### Minimum direct gap, density and lattice parameter a for a set of crystals of space group P3m1 that contain sulfur

The following table covers 9 crystals of space group P3m1 that contain sulfur. The minimum direct gap, density and lattice parameter a given there were calculated in Quantum ESPRESSO with LDA.

| crystal | minimum direct gap (eV) | density (g/cm³) | a (Å) |
|---|---|---|---|
| Mo2TeS3 | 1.03 | 6.205 | 3.21 |
| SiSeS | 1.37 | 4.059 | 3.35 |
| Al2CS | 2.35 | 2.714 | 3.41 |
| ZrSeS | 1.11 | 5.025 | 3.64 |
| ZnHgS2 | 0.31 | 6.401 | 3.90 |
| ZnCdHgS3 | 0.38 | 5.891 | 3.96 |
| CaHfS3 | 1.39 | 5.090 | 4.26 |
| SrHfS3 | 1.57 | 5.490 | 4.33 |
| BaHfS3 | 1.60 | 5.790 | 4.39 |

The density is highest for ZnHgS2 and lowest for Al2CS, at 6.401 g/cm³ and 2.714 g/cm³. The density and the minimum direct gap tend to move in opposite directions: crystals with a higher density mostly show a smaller minimum direct gap. This does not hold for BaHfS3 and SiSeS. The density of BaHfS3 is higher, at 5.790 g/cm³ against 4.059 g/cm³, but its minimum direct gap is larger, at 1.60 eV against 1.37 eV. Likewise, SrHfS3 has a higher density than ZrSeS, at 5.490 g/cm³ against 5.025 g/cm³, but a larger minimum direct gap, at 1.57 eV against 1.11 eV. The series CaHfS3 5.090 g/cm³, SrHfS3 5.490 g/cm³, BaHfS3 5.790 g/cm³ varies a single element down its group, and the density grows with each step.